Calculated longitudinal speed of sound and formation energy of crystals of space group P2/m

The table lists 10 crystals of space group P2/m with their longitudinal speed of sound and formation energy, calculated with PET-MAD-S 1.6+D3(BJ) in UPET 0.3.1.

```
crystal      longitudinal speed of sound (km/s)  formation energy (eV/atom)
ScAg2AsS4                                  4.62                     −0.8243
ScAg2BiS4                                  4.06                     −0.9324
ZrHf3Sn4S16                                4.14                     −1.2136
ScAg2SbS4                                  4.33                     −0.8772
YSc2GaN4                                   8.07                     −1.6372
YSc5N6                                     9.26                     −2.2351
Zr3HfSn4S16                                4.35                     −1.2115
YSc2InN4                                   7.69                     −1.6480
YSc2Al3N6                                  9.21                     −1.6127
YSc2AlN4                                   8.86                     −1.8694
```

Longitudinal speed of sound: maximum for YSc5N6 (9.26 km/s), minimum for ScAg2BiS4 (4.06 km/s). As a rule, the longitudinal speed of sound falls as the formation energy rises in this table.

Against the tendency, the longitudinal speed of sound of ScAg2AsS4 is higher than that of ZrHf3Sn4S16 (4.62 km/s against 4.14 km/s), although ScAg2AsS4 has the higher formation energy (−0.8243 eV/atom against −1.2136 eV/atom). YSc2Al3N6 and YSc2InN4 likewise depart from the tendency. The formation energy of YSc2Al3N6 is higher (−1.6127 eV/atom against −1.6480 eV/atom), but its longitudinal speed of sound, at 9.21 km/s, is higher than the 7.69 km/s of YSc2InN4. A mean longitudinal speed of sound of 4.30 km/s is found for the 5 crystals that contain sulfur, against 8.62 km/s for the rest.